Calculations with LDA in VASP 6.6.1 provide the maximum atomic spin moment and gap between filled and empty levels of the 9 point defects in crystals that contain hafnium shown in the table below. The crystal structures had been relaxed beforehand with r2SCAN.

<table>
<tr><th>crystal</th><th>crystal structure</th><th>defect</th><th>max. spin moment of an atom (μB)</th><th>gap between filled and empty levels (eV)</th></tr>
<tr><td>HfTiO4</td><td>Pmc2_1</td><td>Hf interstitial, cell of 25 atoms</td><td>0.117</td><td>0.036</td></tr>
<tr><td>HfO2</td><td>P2_1/c</td><td>Cd-doped, cell of 24 atoms</td><td>0.330</td><td>0.000</td></tr>
<tr><td>Hf3N4</td><td>I-43d</td><td>Cr-doped, cell of 28 atoms</td><td>1.831</td><td>0.063</td></tr>
<tr><td>ZrHfO4</td><td>I-4m2</td><td>20% Y</td><td>0.107</td><td>0.000</td></tr>
<tr><td>HfSn3O8</td><td>C222</td><td>12.5% N</td><td>0.573</td><td>0.514</td></tr>
<tr><td>Mg2HfGeO6</td><td>R3</td><td>Mg vacancy (site 2 of 2), cell of 39 atoms</td><td>0.247</td><td>0.000</td></tr>
<tr><td>Zr2HfTiO8</td><td>I-42m</td><td>Nb-doped, cell of 60 atoms</td><td>0.718</td><td>0.407</td></tr>
<tr><td>ZrHf2GeO8</td><td>I-42m</td><td>F interstitial, cell of 25 atoms</td><td>0.166</td><td>0.000</td></tr>
<tr><td>HfSiO4</td><td>I4_1/amd</td><td>Fe-doped, cell of 48 atoms</td><td>1.490</td><td>0.127</td></tr>
</table>

In general, the maximum atomic spin moment increases with the gap between filled and empty levels, although the correspondence is not strict. HfSn3O8 with 12.5% N departs from this trend. Its gap between filled and empty levels is larger than that of Cr-doped Hf3N4 (0.514 eV against 0.063 eV), yet its maximum atomic spin moment is smaller (0.573 μB against 1.831 μB).